The density and mean nearest-neighbour distance of crystals that contain gold

Calculations with r2SCAN in the unnamed code gave the density and mean nearest-neighbour distance of 15 crystals that contain gold. These values are collected in the table. The column of mean atomic mass is not output of the calculations. It is taken from the formula.

| crystal | structure | density (g/cm³) | mean nearest-neighbour distance (Å) | mean atomic mass (u) |
|---|---|---|---|---|
| Au2Pd | I4/mmm | 16.53 | 2.8013 | 166.8 |
| AuRh | P4/nmm | 15.89 | 2.6974 | 149.9 |
| CuAuPd4Sn2 | Pmmm | 11.85 | 2.7796 | 115.5 |
| AlInAu6 | P4/mmm | 15.60 | 2.8660 | 165.5 |
| AuSn | rock salt | 11.37 | 2.8424 | 157.8 |
| Au5Sn | R32 | 16.61 | 2.9303 | 183.9 |
| AuSn | NiAs type | 11.39 | 2.8380 | 157.8 |
| InAu2 | I4/mmm | 14.53 | 2.8209 | 169.6 |
| AlAu | P4/nmm | 11.09 | 2.5682 | 112.0 |
| AuPd | P4/mmm | 15.47 | 2.7655 | 151.7 |
| Au2Sn | I4/mmm | 14.11 | 2.7721 | 170.9 |
| Ti2AlAuO6 | P4/mmm | 6.28 | 2.0232 | 41.6 |
| LaAuO3 | R-3c | 9.17 | 2.1944 | 76.8 |
| ZnAu | P4/nmm | 13.46 | 2.6392 | 131.2 |
| InAu2Sn | P-3m1 | 11.57 | 2.8263 | 156.9 |

Crystals with a higher density mostly have a higher mean atomic mass as well. Check AuRh and Au2Sn for yourself. AuRh has the higher density (15.89 g/cm³, against 14.11 g/cm³ for Au2Sn), yet its mean atomic mass (149.9 u) is lower than that of Au2Sn (170.9 u). The heavier atoms belong to Au2Sn. So does the lower density. More room per atom explains this: 20.109 Å³ for Au2Sn, 15.669 Å³ for AuRh. Density equals mean atomic mass over volume per atom.